**Calculated volume per atom, effective hole mass and minimum direct gap of crystals of space group P3m1**

Using PBE as implemented in VASP, we obtain the volume per atom, effective hole mass and minimum direct gap of 6 crystals of space group P3m1, shown in the table. Whether each of these crystals can actually be made lies outside what these calculations show, and some exist only on paper.

```json
[
  {"crystal": "Pb8Te3Se4S", "volume per atom (Å³)": 39.6, "hole mass (mₑ)": 0.9, "minimum direct gap (eV)": 1.00},
  {"crystal": "CaZn2O3", "volume per atom (Å³)": 14.2, "hole mass (mₑ)": 1.1, "minimum direct gap (eV)": 1.14},
  {"crystal": "CsLiS2", "volume per atom (Å³)": 31.1, "hole mass (mₑ)": 2.1, "minimum direct gap (eV)": 1.25},
  {"crystal": "MgCdSe2", "volume per atom (Å³)": 28.4, "hole mass (mₑ)": 0.4, "minimum direct gap (eV)": 1.30},
  {"crystal": "ZrHfSnO6", "volume per atom (Å³)": 11.2, "hole mass (mₑ)": 1.0, "minimum direct gap (eV)": 3.06},
  {"crystal": "Al4GaBN6", "volume per atom (Å³)": 10.1, "hole mass (mₑ)": 0.7, "minimum direct gap (eV)": 3.42}
]
```

The volume per atom and the minimum direct gap run in opposite directions, with a larger volume per atom generally going with a smaller minimum direct gap. CsLiS2 departs from this trend: its volume per atom is larger than that of CaZn2O3 (31.1 Å³ against 14.2 Å³), yet its minimum direct gap is larger (1.25 eV against 1.14 eV). The volume per atom ranges from 10.1 Å³ for Al4GaBN6 to 39.6 Å³ for Pb8Te3Se4S.